All mean nearest-neighbour distance, bulk modulus and band gap values in the following table come from PBE calculations in VASP. The table covers 8 crystals that contain magnesium.

```
crystal,structure,mean nearest-neighbour distance (Å),bulk modulus (GPa),band gap (eV)
Mg3GeO4,Cmmm,2.1554,138.60,1.760
Mg6TeSe5,P3m1,2.6113,42.84,1.566
Mg2Ge,antifluorite,2.7773,50.28,0.158
MgPt2,cubic Laves,2.8043,157.37,0.000
Mg4HgTe5,Imm2,2.8224,34.09,1.329
LiMgBi,half-Heusler,2.8394,33.71,0.000
MgTi,CsCl type,2.9078,71.76,0.000
Li4Mg3Hg,Im-3m,2.9224,27.92,0.000
```

On the whole, mean nearest-neighbour distance falls as band gap rises in this table, though not in every case. Among the exceptions I count Mg4HgTe5 and Mg2Ge. Here the crystal with the larger band gap, Mg4HgTe5 (1.329 eV against 0.158 eV), has the larger mean nearest-neighbour distance (2.8224 Å against 2.7773 Å).